The 13 crystals that contain yttrium in the table below were treated with PET-OMat-S in UPET 0.3.1, and their calculated formation energy, volume per atom, shear modulus and density are listed.

| crystal | structure | formation energy (eV/atom) | volume per atom (Å³) | shear modulus (GPa) | density (g/cm³) |
|---|---|---|---|---|---|
| Ca3Y3Sn2 | Pmmm | -0.3728 | 29.899 | 24.80 | 4.3 |
| YAl3N4 | Cmmm | -1.1669 | 10.104 | 134.29 | 4.6 |
| Y2Sc3AlN6 | Pmmm | -1.6214 | 12.278 | 122.48 | 4.8 |
| YSc2N3 | I4/mmm | -1.8483 | 12.691 | 133.59 | 4.8 |
| YAlGaN3 | Cm | -1.1586 | 13.068 | 72.77 | 4.8 |
| YInP2 | R-3m | -0.6970 | 22.088 | 30.52 | 5.0 |
| Y2Al3InN6 | C2/m | -1.0053 | 11.250 | 108.07 | 5.6 |
| YScIn2N4 | P2/m | -0.7850 | 13.081 | 85.18 | 6.7 |
| Y3ScRh4 | Im-3m | -0.8535 | 19.396 | 47.18 | 7.7 |
| YMgInAu | F-43m | -0.5756 | 22.369 | 18.27 | 7.9 |
| Y2CoAgBi2 | R3m | -0.4625 | 24.793 | 34.20 | 8.5 |
| YNiIr | Imma | -0.6689 | 16.698 | 61.49 | 11.3 |
| YScIr4 | F-43m | -0.7773 | 17.541 | 87.95 | 14.2 |

The highest shear modulus in the table is that of YAl3N4 (134.29 GPa), and the lowest is that of YMgInAu (18.27 GPa). The shear modulus broadly decreases as the volume per atom increases across the table. YSc2N3 and Y2Al3InN6 depart from this pattern: with 12.691 Å³ against 11.250 Å³, YSc2N3 has the larger volume per atom, yet its shear modulus of 133.59 GPa is higher than the 108.07 GPa found for Y2Al3InN6. The same holds for YScIr4 relative to YAlGaN3. Although the volume per atom of YScIr4 (17.541 Å³) is larger than that of YAlGaN3 (13.068 Å³), the shear modulus of YScIr4 (87.95 GPa) is higher than that of YAlGaN3 (72.77 GPa). Crystals that contain nitrogen, of which there are 6, show a mean shear modulus of 109.40 GPa, against 43.49 GPa for the rest of the table.